**Crystals that contain nickel: volume per atom and Poisson's ratio**

Calculated values of volume per atom and Poisson's ratio are tabulated for 14 crystals that contain nickel. The method is SevenNet-0 and the program SevenNet 0.13.0.

| crystal | structure | volume per atom (Å³) | Poisson's ratio |
|---|---|---|---|
| HfNiSi2 | Pmn2_1 | 14.133 | 0.370 |
| Fe2Ni2Pt3Rh | Cmmm | 13.281 | 0.318 |
| NiCu2Ag | Cm | 13.123 | 0.393 |
| NiCu5O8 | R-3m | 10.263 | 0.430 |
| Zr3Ni2PdSi3 | P3m1 | 17.756 | 0.428 |
| Co3Ni3Ru2 | P4mm | 11.542 | 0.375 |
| Fe2CoNi | Cm | 11.018 | 0.330 |
| NiCu5Sn2 | Pmm2 | 14.076 | 0.411 |
| Co2NiPt | Pmmm | 12.139 | 0.357 |
| NiSb3 | Im-3 | 24.562 | 0.403 |
| NiCu2Pt | P3m1 | 12.818 | 0.359 |
| Ba2CoNiO5 | P4/mmm | 14.222 | 0.334 |
| FeNiSiGe | P2_1 | 11.931 | 0.373 |
| Mg2Ni3B | R-3m | 11.840 | 0.342 |

Across this table, the volume per atom gives no clear guide to the Poisson's ratio. The highest Poisson's ratio belongs to NiCu5O8 (0.430) and the lowest to Fe2Ni2Pt3Rh (0.318).